## Computed volume per atom, formation energy, minimum optical phonon frequency and maximum zone-centre phonon frequency without LO shift across crystals that contain aluminium

In this experiment the volume per atom, formation energy, minimum optical phonon frequency and maximum zone-centre phonon frequency without LO shift of 10 crystals that contain aluminium were computed with PET-MAD-S 1.6+D3(BJ), and UPET was used for all runs. The table collects the results.

\begin{tabular}{lrrrrr}
\hline
crystal & structure & volume per atom (Å³) & formation energy (eV/atom) & min. optical phonon at Γ (cm⁻¹) & max. phonon at Γ, no LO shift (cm⁻¹) \\
\hline
AlB7P8 & Pmm2 & 16.9 & 0.03 & -153.33 & 1043.6 \\
Al4N3F3 & C2 & 9.6 & -2.22 & 158.46 & 860.7 \\
Sc3Al4InN8 & R-3m & 9.8 & -1.57 & 172.17 & 740.7 \\
YAl2GaN4 & Pmm2 & 10.3 & -1.15 & -92.45 & 736.4 \\
Al5AsP4 & R3m & 20.7 & -0.69 & 63.99 & 485.6 \\
Al2SeS & P6\_3mc & 23.3 & -0.93 & 22.69 & 453.9 \\
Al4TeSe2S & R3m & 25.4 & -0.74 & 21.08 & 450.9 \\
Al2TeSe & R3m & 27.9 & -0.59 & 57.96 & 439.5 \\
Al2Cu2SeS3 & C2 & 18.8 & -0.95 & 63.80 & 435.2 \\
Al2SbAs & R3m & 25.8 & -0.37 & 59.74 & 357.7 \\
\hline
\end{tabular}

Of all crystals in the table, AlB7P8 has the highest formation energy, at 0.03 eV/atom, and Al4N3F3 the lowest, at -2.22 eV/atom. In most pairs of crystals, the one with the higher formation energy also has the larger volume per atom. The tendency does not hold for AlB7P8 compared with Al4TeSe2S. With 0.03 eV/atom its formation energy is higher than the -0.74 eV/atom of Al4TeSe2S, while its volume per atom of 16.9 Å³ is smaller than 25.4 Å³. A mean formation energy of -1.65 eV/atom is found for the 3 crystals that contain nitrogen, compared with -0.61 eV/atom for all others.

In the phonon table, negative frequencies stand for imaginary ones. An imaginary frequency means that the structure is not stable in this form.